## Band gaps for crystals that contain lead

We calculated the band gaps of 7 crystals that contain lead with PBEsol, using Quantum ESPRESSO, and the results are listed below. All structures used here were first relaxed with PBE. We list the mean atomic mass for reference. It is obtained from the formula alone.

```
crystal    structure  band gap (eV)  mean atomic mass (u)
Ir6GePb        P-6m2          0.000                   179
La6SnPb       P4/mmm          0.000                   145
Si2Sn3Pb3       P3m1          0.000                   129
BaPbO3          Imma          0.172                    79
Si2PbC3         P3m1          0.390                    50
NbPb2SbO6       Amm2          1.492                    73
BaHf2PbO6      I-42m          3.267                    80
```

The mean band gap is 1.644 eV for the 3 crystals that contain oxygen and 0.098 eV for all others. On the whole, a larger band gap goes with a lower mean atomic mass in this table. Expect some exceptions. Compare BaHf2PbO6 with Si2PbC3: BaHf2PbO6 has a larger band gap (3.267 eV versus 0.390 eV), and still its mean atomic mass of 80 u is higher than the 50 u of Si2PbC3.